Electronic permittivities computed for crystals of two elements

The table lists the electronic permittivities of 11 crystals of two elements, calculated with HLE16 in VASP 6.6.1. The geometries used here come from earlier relaxations with r2SCAN. No calculation is needed for the mean atomic mass, since the formula determines it.

```
crystal    structure  mean atomic mass (u)  electronic relative permittivity
GaP      zinc blende                  50.3                               8.3
CdP2          Pna2_1                  58.1                               7.2
BeTe     zinc blende                  68.3                               6.3
MgSe       NiAs type                  51.6                               5.4
Ca3N2           R-3c                  29.6                               5.4
Mg3N2           R-3c                  20.2                               5.2
ZnSe     zinc blende                  72.2                               5.1
MgS        NiAs type                  28.2                               4.5
MgTe        wurtzite                  76.0                               4.3
In2O3           R-3c                  55.5                               3.9
BeO      zinc blende                  12.5                               2.8
```

Knowing the mean atomic mass of a crystal in this table tells little about its electronic permittivity. The electronic permittivity is highest for GaP, at 8.3, and lowest for BeO, at 2.8.